### Data: change in volume per atom and distance to the site's neighbours of point defects in crystals that contain cobalt

The table lists change in volume per atom and distance to the site's neighbours for 8 point defects in crystals that contain cobalt, calculated with EAM in LAMMPS 22 Jul 2025.

| crystal | crystal structure | defect | change in volume (%) | mean distance to neighbours (Å) |
|---|---|---|---|---|
| CoNiPt | P3m1 | 25% Cu | 0.42 | 2.583 |
| TaCo2 | cubic Laves | 25% Mo | −0.14 | 2.847 |
| FeCoNiPt | Pmmm | 25% Pd | 2.92 | 2.611 |
| CoNiPd | P3m1 | 11.1% Ag | 1.99 | 2.663 |
| Co4PdPt3 | Pmmm | 8.33% Al | 0.31 | 2.653 |
| CoCu3 | Cmcm | 16.7% Au | 5.34 | 2.613 |
| Co2Ag | CdI2 type | 25% Au | 6.85 | 2.766 |
| Co2Pd | I4/mmm | 11.1% Cu | −0.92 | 2.621 |

Change in volume per atom and distance to the site's neighbours show no clear relation in this table. The mean distance to the site's neighbours is 2.616 Å among the 3 crystals that contain platinum and 2.702 Å among the others. TaCo2 with 25% Mo has the largest distance to the site's neighbours in the table (2.847 Å), CoNiPt with 25% Cu the smallest (2.583 Å).